This table gathers 9 single layers and gives the density of states near the Fermi level and work function of each, as PBEsol predicts them in GPAW.

```json
[
  {"crystal": "TaSnTe2S2", "DOS within 0.2 eV of the Fermi level (states/eV per atom)": 0.328, "work function (eV)": 4.94},
  {"crystal": "Zr2Sn2Se7S", "DOS within 0.2 eV of the Fermi level (states/eV per atom)": 0.194, "work function (eV)": 5.87},
  {"crystal": "Ta2SnSe2S4", "DOS within 0.2 eV of the Fermi level (states/eV per atom)": 0.270, "work function (eV)": 5.33},
  {"crystal": "Ru3Se4", "DOS within 0.2 eV of the Fermi level (states/eV per atom)": 0.759, "work function (eV)": 4.27},
  {"crystal": "HfTaSn2S8", "DOS within 0.2 eV of the Fermi level (states/eV per atom)": 0.141, "work function (eV)": 5.73},
  {"crystal": "Ta2PdSe6", "DOS within 0.2 eV of the Fermi level (states/eV per atom)": 0.168, "work function (eV)": 5.14},
  {"crystal": "CdSnTe2", "DOS within 0.2 eV of the Fermi level (states/eV per atom)": 0.379, "work function (eV)": 4.31},
  {"crystal": "YF", "DOS within 0.2 eV of the Fermi level (states/eV per atom)": 1.720, "work function (eV)": 2.97},
  {"crystal": "Ta2PdS6", "DOS within 0.2 eV of the Fermi level (states/eV per atom)": 0.159, "work function (eV)": 5.54}
]
```

The largest work function belongs to Zr2Sn2Se7S (5.87 eV) and the smallest to YF (2.97 eV). Crystals with a higher density of states near the Fermi level mostly have a smaller work function. The trend does not hold for Zr2Sn2Se7S and Ta2PdS6. The density of states near the Fermi level of Zr2Sn2Se7S (0.194 states/eV per atom) exceeds that of Ta2PdS6 (0.159 states/eV per atom), while the work function of Zr2Sn2Se7S (5.87 eV) is larger than the 5.54 eV of Ta2PdS6.